For 16 crystals that contain yttrium we list here the shear modulus and Poisson's ratio, which were obtained from calculations with PET-OMat-S, carried out in UPET.

```
crystal      structure  shear modulus (GPa)  Poisson's ratio
Y3Ag4              R-3                21.26            0.353
YHg               R-3m                22.52            0.318
Y3VO6            P-62m                27.82            0.380
YScAlGaN4           Pm                44.52            0.356
Y5GaN6           P-6m2                46.91            0.335
YGa2            P6/mmm                48.98            0.206
YNiIr             Pma2                61.69            0.320
Y2TiMnO6        P2_1/m                69.62            0.306
Y2PN            P4/mmm                72.30            0.227
YZn2InSi2N6         P1                75.97            0.288
YGa9In2N12          P1                78.24            0.273
Y3Sc4GaN8           Pm                92.09            0.261
YSc2In3N6           C2                94.77            0.257
Y2Sc2InN5           Cm               105.85            0.234
YSc2InN4            P1               110.77            0.230
Ho3YN4           Pm-3m               123.92            0.188
```

The shear modulus broadly moves against the Poisson's ratio, so that crystals whose Poisson's ratio is higher tend to have a shear modulus that is lower. The tendency does not hold everywhere. Compared with YGa2, YGa9In2N12 has the higher Poisson's ratio (0.273 against 0.206) but a shear modulus that is higher, 78.24 GPa against 48.98 GPa. Of the crystals listed, Y3VO6 has the highest Poisson's ratio, 0.380, and Ho3YN4 the lowest, at 0.188.